For 10 films that contain tellurium, the surface energy, density of states near the Fermi level and mean nearest-neighbour distance were calculated with PBEsol, using Quantum ESPRESSO 7.5, and are collected in the table that follows.

| crystal | crystal structure | film | surface energy (J/m²) | DOS within 0.2 eV of the Fermi level (states/eV per atom) | mean nearest-neighbour distance (Å) |
|---|---|---|---|---|---|
| ReTe2(110) | Pa-3 | 6.9 Å | 1.2 | 1.1 | 2.5927 |
| PtTeS(11-20) | P3m1 | 7.7 Å | 1.1 | 0.7 | 2.4313 |
| PdPtTe2(11-20) | R3m | 8.0 Å | 0.8 | 0.7 | 2.6038 |
| NiTe(10-10) | NiAs type | 13.8 Å | 0.6 | 0.6 | 2.5861 |
| Zr5Te4(110) | I4/m | 22.8 Å | 0.6 | 0.6 | 2.9114 |
| Cd2TeSe(100) | P4/nmm | 6.3 Å | 0.6 | 0.4 | 2.7229 |
| PdTe(10-10) | NiAs type | 7.2 Å | 0.5 | 0.5 | 2.7214 |
| RbMnTe2(100) | I-4m2 | 6.5 Å | 0.4 | 0.4 | 2.8126 |
| HgTe(100) | I-4m2 | 14.7 Å | 0.2 | 0.4 | 2.9776 |
| ZnSnTeC(11-20) | R3m | 5.6 Å | -0.3 | 0.2 | 2.1223 |

A higher density of states near the Fermi level is generally accompanied by a higher surface energy in this table. Consider, as a counterexample, PdTe(10-10) and Cd2TeSe(100). The density of states near the Fermi level is 0.5 states/eV per atom for PdTe(10-10) and 0.4 states/eV per atom for Cd2TeSe(100), whereas the surface energy is 0.5 J/m² and 0.6 J/m², so the surface energy of PdTe(10-10) is lower despite its higher density of states near the Fermi level.